The table below lists the outward shift of the neighbours, defect formation energy and maximum shift of a host atom of 11 point defects in crystals that contain germanium, all calculated with LDA in GPAW 26.7.0.

```
crystal,crystal structure,defect,mean outward shift of neighbours (Å),defect formation energy (eV),max. shift of a host atom (Å)
Si2Ge,P3m1,"Ge vacancy (next to 4 Ge), cell of 35 atoms",-0.45,2.2,0.495
Si14GeSn,P-42m,"Si vacancy (site 2 of 5), cell of 31 atoms",-0.32,2.9,0.507
Si3Ge4Sn,P-43m,"Si vacancy, cell of 31 atoms",-0.27,2.1,0.480
SiGe,Cm,"Si vacancy (site 6 of 6), cell of 35 atoms",-0.27,2.5,0.387
Si2Ge3C,P3m1,"C vacancy, cell of 23 atoms",-0.24,-1.9,1.341
Si5Ge3,Cm,"Si vacancy (site 5 of 5), cell of 31 atoms",-0.11,2.7,0.389
Si5GeN8,Pm,"N vacancy (site 2 of 8), cell of 27 atoms",-0.11,4.8,0.441
Co2NiGe2,P3m1,"Co vacancy (next to 3 Co, 6 Ge and 2 Ni), cell of 29 atoms",-0.01,1.0,0.074
Si2Ge3SnN8,Pm,"N vacancy (site 5 of 8), cell of 27 atoms",0.00,5.6,0.069
V3Ge,Pm-3n,"Ge-on-V antisite, cell of 32 atoms",0.04,1.8,0.109
SiGe2Sn,P-4m2,"Sn-on-Si antisite, cell of 32 atoms",0.17,-0.1,0.174
```

Of all the crystals listed, the C vacancy in Si2Ge3C has the largest maximum shift of a host atom (1.341 Å) and the N vacancy in Si2Ge3SnN8 the smallest (0.069 Å). As a rule, though not in every case, the crystals with a larger outward shift of the neighbours are those with a smaller maximum shift of a host atom. The C vacancy in Si2Ge3C and the Ge vacancy in Si2Ge run against this tendency. Although the outward shift of the neighbours of the C vacancy in Si2Ge3C is larger, -0.24 Å as against -0.45 Å, its maximum shift of a host atom (1.341 Å) is larger than that of the Ge vacancy in Si2Ge (0.495 Å). The defects are neutral, and their energies are for atoms exchanged with the pure elements.